# Calculated minimum optical phonon frequency, entropy at 298 K and elastic constant C33 for a set of crystals that contain gold

For 11 crystals that contain gold, the minimum optical phonon frequency, entropy at 298 K and elastic constant C33 given here were obtained from calculations with PET-OMAD-S, performed in UPET 0.3.1.

| crystal | structure | min. optical phonon at Γ (cm⁻¹) | entropy at 298 K (J/(K·mol of atoms)) | C33 (GPa) |
|---|---|---|---|---|
| CsAu3Se2 | P-3m1 | 34 | 52.9 | 7.99 |
| RbAuTe | P6_3/mmc | 29 | 52.8 | 28.41 |
| KAu3Se2 | P-3m1 | 42 | 51.0 | 12.60 |
| AuSn | NiAs type | 49 | 47.9 | 152.70 |
| YAu2 | I4/mmm | 81 | 45.4 | 213.85 |
| AuPdSn | I4/mmm | 54 | 45.2 | 219.71 |
| AgAu | P4/mmm | 99 | 44.2 | 173.30 |
| AuPt | P4/mmm | 107 | 42.8 | 241.79 |
| ScAu4 | I4/m | 74 | 42.6 | 185.28 |
| ZnNiAu2 | P4/mmm | 76 | 40.4 | 188.36 |
| KAuF4 | I4/mcm | 51 | 32.6 | 39.73 |

As a rule, though with some deviations, the crystals whose minimum optical phonon frequency is higher are also those whose elastic constant C33 is higher. A counterexample is provided by AgAu and AuPdSn. With a minimum optical phonon frequency of 99 cm⁻¹, AgAu exceeds the 54 cm⁻¹ of AuPdSn in this respect, yet its elastic constant C33 is lower: 173.30 GPa, as opposed to 219.71 GPa for AuPdSn. Of all the entries, AuPt shows the highest minimum optical phonon frequency (107 cm⁻¹), while RbAuTe shows the lowest minimum optical phonon frequency (29 cm⁻¹).